**Calculated mean nearest-neighbour distance and band gap of films that contain gallium**

The mean nearest-neighbour distance and band gap of 7 films that contain gallium were calculated with PBEsol by means of VASP 6.6.1. The values are reported in the table below.

\begin{tabular}{lrrrr}
\hline
crystal & crystal structure & film & mean nearest-neighbour distance (Å) & band gap (eV) \\
\hline
Ga2InAu2(0001) & P6\_3/mmc & 6.4 Å & 2.596 & 0.00 \\
AlGaAu(110) & P4mm & 6.5 Å & 2.604 & 0.00 \\
Al2GaSb3(010) & Cm & 19.6 Å & 2.651 & 0.51 \\
Al2Ga3Sb4P(100) & Imm2 & 4.2 Å & 2.528 & 0.53 \\
GaCuO2(11-20) & P6\_3/mmc & 7.4 Å & 1.857 & 0.71 \\
Ga4Sb2AsP(010) & Cm & 4.1 Å & 2.406 & 1.26 \\
Al2Ga3Sb2As3(11-20) & R3m & 4.1 Å & 2.451 & 1.47 \\
\hline
\end{tabular}

In general, a larger mean nearest-neighbour distance is accompanied by a smaller band gap, although the relation is not strict. Comparison of Al2Ga3Sb2As3(11-20) with GaCuO2(11-20) shows a departure from this pattern. The mean nearest-neighbour distance of Al2Ga3Sb2As3(11-20) is larger (2.451 Å compared with 1.857 Å), whereas its band gap is larger (1.47 eV compared with 0.71 eV). Of the crystals listed, 4 contain antimony. Their mean band gap is 0.94 eV, against 0.24 eV for the others.